### Computed elastic constant C44, bulk modulus and elastic constant C33 of some crystals of two elements

The table below lists the elastic constant C44, bulk modulus and elastic constant C33 of 10 crystals of two elements, as calculated with PBEsol in the unnamed code.

```
crystal  structure  C44 (GPa)  bulk modulus (GPa)  C33 (GPa)
Ge3N4         P31c         84              174.10      320.4
Ti5Ni3      P4/mmm         73              154.63      175.2
Al2Co       I4/mmm        149              151.92      211.2
ScCo     CsCl type         60              132.66      208.7
LiTi2     P6_3/mmc         24               74.18      140.2
Nb3Te4      P6_3/m         62               68.96      139.3
AgSn3        P-6m2         10               61.34      102.2
La2Sb       I4/mmm         26               57.18      116.3
La2Zn       I4/mcm         21               43.26       62.1
AlI      NiAs type         16               11.77       51.9
```

Looking down the column for bulk modulus, we find the highest value for Ge3N4 (174.10 GPa) and the lowest for AlI (11.77 GPa). By and large, elastic constant C33 and bulk modulus rise together in this table, with a higher elastic constant C33 usually meaning a higher bulk modulus. Compare Al2Co with Ti5Ni3. The elastic constant C33 of Al2Co is 211.2 GPa, that of Ti5Ni3 175.2 GPa, and yet the bulk modulus of Al2Co (151.92 GPa) is lower than that of Ti5Ni3 (154.63 GPa).